Maximum shift of a host atom, outward shift of the neighbours and defect formation energy, computed for point defects in crystals that contain titanium

This table contains 13 point defects in crystals that contain titanium with their maximum shift of a host atom, outward shift of the neighbours and defect formation energy, calculated with SevenNet-0 in SevenNet.

| crystal | crystal structure | defect | max. shift of a host atom (Å) | mean outward shift of neighbours (Å) | defect formation energy (eV) |
|---|---|---|---|---|---|
| Hf2TiSi6 | C222 | Hf vacancy, cell of 35 atoms | 0.216 | −0.109 | 3.040 |
| Zr3TiO8 | I-42m | Ti-on-Zr antisite (8-fold site), cell of 24 atoms | 0.096 | −0.066 | 2.019 |
| MgTiCo6C2 | P4/mmm | C vacancy, cell of 39 atoms | 0.080 | −0.027 | 1.021 |
| TiGa | P4/mmm | Ga vacancy, cell of 31 atoms | 0.069 | −0.010 | 2.240 |
| Sr2TiNbO6 | P4/mmm | O vacancy (next to 1 Nb and 1 Ti), cell of 29 atoms | 0.221 | 0.000 | 5.553 |
| TiNbPb2O6 | P4/mmm | Pb vacancy, cell of 29 atoms | 0.308 | 0.049 | −1.638 |
| Ba2TiSnO6 | Amm2 | Ba vacancy, cell of 29 atoms | 0.147 | 0.071 | 8.288 |
| Ti2TaNbRu4 | P4/mmm | Ru-on-Ti antisite (site 2 of 2), cell of 32 atoms | 0.105 | 0.096 | 2.218 |
| SrTiO3 | P6_3/mmc | Ti vacancy (site 1 of 2), cell of 29 atoms | 0.595 | 0.111 | 13.230 |
| CaTiO3 | cubic perovskite | Ca vacancy, cell of 39 atoms | 0.125 | 0.125 | 7.285 |
| TiSi3O8 | C2/m | O vacancy (site 3 of 3), cell of 35 atoms | 0.536 | 0.160 | 5.240 |
| Li4TiO4 | Cmcm | Ti vacancy, cell of 35 atoms | 0.326 | 0.282 | 15.528 |
| Ti2Pb4Sb2O13 | Imm2 | Sb vacancy, cell of 41 atoms | 0.763 | 0.483 | 8.955 |

Maximum shift of a host atom ranges from 0.069 Å for the Ga vacancy in TiGa to 0.763 Å for the Sb vacancy in Ti2Pb4Sb2O13. A larger maximum shift of a host atom mostly goes with a larger outward shift of the neighbours. One exception: maximum shift of a host atom is 0.308 Å for the Pb vacancy in TiNbPb2O6 and 0.125 Å for the Ca vacancy in CaTiO3, while outward shift of the neighbours is 0.049 Å for the Pb vacancy in TiNbPb2O6 and 0.125 Å for the Ca vacancy in CaTiO3, so the outward shift of the neighbours of the Pb vacancy in TiNbPb2O6 is smaller despite its larger maximum shift of a host atom. For the 9 entries that contain oxygen, the mean maximum shift of a host atom is 0.346 Å. It is 0.117 Å for all other entries. The defect energies assume neutral defects and exchange of atoms with the pure elements.